**Worked example: surface energy, minimum direct gap and ionisation energy of films with (11-20) faces that contain oxygen**

The table holds calculated surface energy, minimum direct gap and ionisation energy for 8 films with (11-20) faces that contain oxygen. The method was r2SCAN, and the program was the unnamed code.

| crystal | crystal structure | film | surface energy (J/m²) | minimum direct gap (eV) | ionisation energy (eV) |
|---|---|---|---|---|---|
| In2O3(11-20) | R-3c | 8.3 Å | 1.50 | 1.1 | 6.82 |
| CdSnO3(11-20) | R-3 | 8.2 Å | 1.30 | 1.7 | 7.07 |
| MgZn3O4(11-20) | R3m | 8.1 Å | 1.24 | 2.0 | 5.81 |
| MgZnO2(11-20) | R3m | 4.8 Å | 1.36 | 2.5 | 5.62 |
| TiO2(11-20) | P6_222 | 6.7 Å | 0.61 | 3.2 | 7.16 |
| LiNbO3(11-20) | R3c | 10.3 Å | 1.20 | 3.6 | 7.27 |
| KCaCO3F(11-20) | P-6m2 | 7.7 Å | 0.55 | 4.6 | 5.97 |
| KClO3(11-20) | R3m | 17.1 Å | 0.18 | 5.7 | 6.61 |

The minimum direct gap ranges from 1.1 eV for In2O3(11-20) to 5.7 eV for KClO3(11-20). As a rule, the surface energy is lower in the crystals whose minimum direct gap is larger. The rule is not strict. The trend fails for MgZnO2(11-20) and CdSnO3(11-20). Their minimum direct gap values are 2.5 eV and 1.7 eV. Their surface energy values are 1.36 J/m² and 1.30 J/m². The surface energy of MgZnO2(11-20) is higher, although its minimum direct gap is larger.